The following table summarizes the formation energy, estimated Vickers hardness and transverse speed of sound calculated for 14 crystals that contain aluminium, where every calculation used PET-OMat-S in UPET 0.3.1.

| crystal | structure | formation energy (eV/atom) | estimated Vickers hardness (GPa) | transverse speed of sound (km/s) |
|---|---|---|---|---|
| Al3GaB2Sb6 | P31m | 0.1434 | 5 | 2.6 |
| AlGa2InSb4 | Amm2 | -0.1202 | 4 | 2.2 |
| AlIn6Sb2As5 | Cm | -0.2077 | 4 | 2.2 |
| AlBP2 | P3m1 | -0.2170 | 11 | 5.4 |
| AlIn3SbAsP2 | Pmm2 | -0.2304 | 4 | 2.5 |
| Al2SbAs | R3m | -0.2770 | 5 | 2.9 |
| AlGa3In2P6 | Cm | -0.3767 | 6 | 3.2 |
| Al5InAs5P | Cm | -0.4508 | 6 | 3.2 |
| AlAs | wurtzite | -0.4781 | 6 | 3.4 |
| Al3As2P | Imm2 | -0.5265 | 6 | 3.6 |
| AlGa2B3N6 | P31m | -0.6374 | 19 | 5.2 |
| Al2GaAsN2 | Imm2 | -0.6990 | 11 | 4.0 |
| Al4PN3 | P-43m | -0.9699 | 13 | 5.3 |
| Al3PN2 | Imm2 | -0.9868 | 12 | 5.3 |

In general, a higher formation energy goes along with a lower estimated Vickers hardness in this set. For AlBP2 and AlGa3In2P6 the tendency does not hold. With -0.2170 eV/atom, the formation energy of AlBP2 is higher than the -0.3767 eV/atom of AlGa3In2P6, yet its estimated Vickers hardness, 11 GPa, is higher than 6 GPa. For the 4 crystals that contain nitrogen, the mean formation energy amounts to -0.8233 eV/atom, whereas the other crystals have a mean of -0.2741 eV/atom. Among the crystals in the table, Al3GaB2Sb6 has the highest formation energy (0.1434 eV/atom), whereas Al3PN2 has the lowest (-0.9868 eV/atom).